We calculated the volume per atom and density of 7 crystals of four elements with PET-MAD-S 1.6, using UPET. The results are collected in the table. The mean atomic mass was not a result of the calculations. It follows from the formula.

```
crystal     structure  mean atomic mass (u)  volume per atom (Å³)  density (g/cm³)
TiTaNbC3         P3m1                  59.6                  10.9             9.12
Cs2BaSnI6        P4/m                 128.3                  51.7             4.12
AlBAsN           P3m1                  31.7                  13.1             4.03
La2MgTiO6      P2_1/c                  44.6                  12.1             6.10
Na2CuBr2Cl       P3m1                  50.8                  22.4             3.77
LuIn2Bi2As      P-6m2                 149.6                  36.0             6.89
Li4TaAlO6        Amm2                  27.6                  10.5             4.37
```

On the whole, the volume per atom tended to be larger where the mean atomic mass was higher. TiTaNbC3 and AlBAsN went against the tendency. The mean atomic mass was higher for TiTaNbC3 (59.6 u) than for AlBAsN (31.7 u), while the volume per atom of TiTaNbC3 (10.9 Å³) was smaller than that of AlBAsN (13.1 Å³). Cs2BaSnI6 came out with the largest volume per atom, 51.7 Å³, while Li4TaAlO6 had the smallest volume per atom, 10.5 Å³.